**Table of lattice parameter c, Fermi velocity and volume per atom: crystals of the NiAs type**

We ran LDA calculations in VASP for 13 crystals of the NiAs type, and the table shows the resulting lattice parameter c, Fermi velocity and volume per atom.

| crystal | c (Å) | mean Fermi velocity (×10⁵ m/s) | volume per atom (Å³) |
|---|---|---|---|
| TaS | 6.63 | 6.2 | 14.8 |
| AlI | 8.58 | 6.0 | 30.8 |
| ZnSe | 6.03 | 3.8 | 18.0 |
| PtBi | 5.46 | 9.1 | 22.3 |
| AgPt | 9.32 | 8.6 | 15.3 |
| GaSi | 5.56 | 12.1 | 17.3 |
| CoP | 4.78 | 5.3 | 11.3 |
| CoS | 4.98 | 3.2 | 11.6 |
| BAs | 5.45 | 11.4 | 12.0 |
| LaS | 7.27 | 3.8 | 24.6 |
| CoAs | 4.91 | 5.0 | 13.0 |
| SmTe | 7.60 | 0.3 | 31.7 |
| CoBi | 5.22 | 4.6 | 17.7 |

Of all entries, CoP has the smallest volume per atom and SmTe the largest, at 11.3 Å³ and 31.7 Å³ respectively. On the whole, volume per atom and lattice parameter c rise together here: a larger volume per atom usually comes with a larger lattice parameter c. The trend does not hold for PtBi and AgPt. PtBi has a larger volume per atom than AgPt (22.3 Å³ and 15.3 Å³). Its lattice parameter c of 5.46 Å is still smaller than the 9.32 Å of AgPt.

Measured volumes are usually a little larger than those from LDA, so measured densities are usually a little lower.